Volume per atom and formation energy of crystals of space group P2 that contain molybdenum

I ran 9 crystals of space group P2 that contain molybdenum through VASP at the PBE level. The table gives their volume per atom and formation energy. The mean atomic mass only depends on the formula. It isn't one of the calculated values.

| crystal | volume per atom (Å³) | formation energy (eV/atom) | mean atomic mass (u) |
|---|---|---|---|
| MgCdMo2O8 | 12.13 | -2.02 | 38 |
| AlCuMo2O8 | 10.59 | -1.96 | 34 |
| AlAgMo2O8 | 11.47 | -1.88 | 38 |
| AlAuMo2O8 | 11.48 | -1.76 | 45 |
| Zr2TiMoSi8 | 15.20 | -0.51 | 46 |
| Hf2TiMoSi8 | 14.98 | -0.49 | 60 |
| AlCuMo2S8 | 17.68 | -0.38 | 45 |
| W5Mo3 | 16.04 | 0.00 | 151 |
| CrMoSb4 | 23.65 | 0.13 | 106 |

The volume per atom ranges from 10.59 Å³ for AlCuMo2O8 to 23.65 Å³ for CrMoSb4. Volume per atom and formation energy tend to go together. Where the volume per atom is larger, the formation energy is usually higher too. Compare MgCdMo2O8 with AlAgMo2O8. MgCdMo2O8 has a larger volume per atom (12.13 Å³ against 11.47 Å³). Its formation energy, though, is lower: -2.02 eV/atom against -1.88 eV/atom. The series AlCuMo2O8 10.59 Å³, AlAgMo2O8 11.47 Å³, AlAuMo2O8 11.48 Å³ changes just one element, down a group. The volume per atom goes up each time. The mean volume per atom is 11.42 Å³ for the 4 crystals that contain oxygen. For all others it is 17.51 Å³.